## Data set: volume per atom and lattice parameter c of crystals of the NiAs type that contain tellurium

This table lists the volume per atom and lattice parameter c of 11 crystals of the NiAs type that contain tellurium. We calculate all values with PET-MAD-S 1.6 in UPET 0.3.1.

\begin{tabular}{lrr}
\hline
crystal & volume per atom (Å³) & c (Å) \\
\hline
ZnTe & 23.91 & 6.6531 \\
PbTe & 35.47 & 7.8612 \\
YTe & 29.76 & 7.5535 \\
TiTe & 21.36 & 7.2106 \\
LaTe & 35.04 & 7.9877 \\
ScTe & 25.76 & 6.8490 \\
GaTe & 25.39 & 7.0660 \\
BeTe & 19.54 & 6.0503 \\
HgTe & 28.89 & 7.3975 \\
NbTe & 21.57 & 7.5407 \\
PdTe & 21.90 & 5.7580 \\
\hline
\end{tabular}

As a rule, though not without exceptions, the lattice parameter c is larger where the volume per atom is larger. The tendency does not hold for ScTe and NbTe. Although ScTe has a larger volume per atom (25.76 Å³, against 21.57 Å³ for NbTe), its lattice parameter c of 6.8490 Å is smaller than the 7.5407 Å of NbTe. Nearly equal volumes per atom (21.57 Å³ for NbTe, 21.90 Å³ for PdTe) go with clearly different lattice parameters c (7.5407 Å and 5.7580 Å).